### Mean nearest-neighbour distance and density for a set of crystals of space group P6_3mc that contain carbon

The mean nearest-neighbour distance and density of 11 crystals of space group P6_3mc that contain carbon are listed below. They were computed with GPAW, using PBEsol. The mean atomic mass follows directly from the formula. No calculation is needed for it.

| crystal | mean nearest-neighbour distance (Å) | density (g/cm³) | mean atomic mass (u) |
|---|---|---|---|
| Si2GeC | 2.033 | 3.891 | 35.2 |
| VSiC2 | 1.905 | 3.913 | 25.8 |
| VBC2 | 1.728 | 4.054 | 21.4 |
| TiNbAlC | 2.303 | 5.365 | 44.9 |
| SiSnC2 | 1.951 | 5.439 | 42.7 |
| NbGaC2 | 2.023 | 5.836 | 46.7 |
| TiRuCN | 2.002 | 7.201 | 43.7 |
| SiPbC2 | 1.970 | 7.715 | 64.8 |
| AlTlCO | 2.003 | 8.097 | 64.8 |
| GePb3C2 | 2.356 | 8.933 | 119.7 |
| ScTaInC | 2.403 | 9.007 | 88.2 |

Crystals with a higher mean atomic mass mostly have a larger mean nearest-neighbour distance as well. There are exceptions. Compare SiPbC2 with Si2GeC. The mean atomic mass is higher for SiPbC2 (64.8 u) than for Si2GeC (35.2 u). Still, the mean nearest-neighbour distance of SiPbC2 is smaller, at 1.970 Å against 2.033 Å.